**Computed values of densities, crystals that contain silicon**

Listed below are the densities of 13 crystals that contain silicon, as calculated with PBE in the unnamed code. The column with the mean atomic mass needs no calculation, since the formula alone determines it.

```
crystal,structure,mean atomic mass (u),density (g/cm³)
SiAs3,F-43m,63.2,4.7
TaSi2,P4/mmm,79.0,7.2
SiB6,P6mm,13.3,2.2
Si2As,antifluorite,43.7,3.7
RuSi3,P6_3/mmc,46.3,5.6
Cr2MoSi6,C222,40.9,5.4
ScSi5,P-4m2,30.9,2.3
In2SiS,P-6m2,72.4,4.4
Si3Bi2Te2,R-3m,108.2,7.1
Si3Cl2,P6mm,31.0,2.3
SiGe2C2,P4/mmm,39.5,4.0
Ru2Si2N,P6/mmm,54.5,6.1
Si3Bi2Te2,P6mm,108.2,5.9
```

The highest density in the table belongs to TaSi2, with 7.2 g/cm³, and the lowest to SiB6, with 2.2 g/cm³. Crystals with a higher mean atomic mass mostly have a higher density as well. An exception: In2SiS has a mean atomic mass of 72.4 u and RuSi3 one of 46.3 u, so the mean atomic mass of In2SiS is higher. Even so, the density of In2SiS (4.4 g/cm³) is lower than that of RuSi3 (5.6 g/cm³). In2SiS is less dense than RuSi3 even though its atoms are heavier. This comes down to volume per atom alone, with 27.4 Å³ for In2SiS against 13.7 Å³ for RuSi3. With PBE, calculated volumes usually come out slightly too large, so the densities are slightly too low.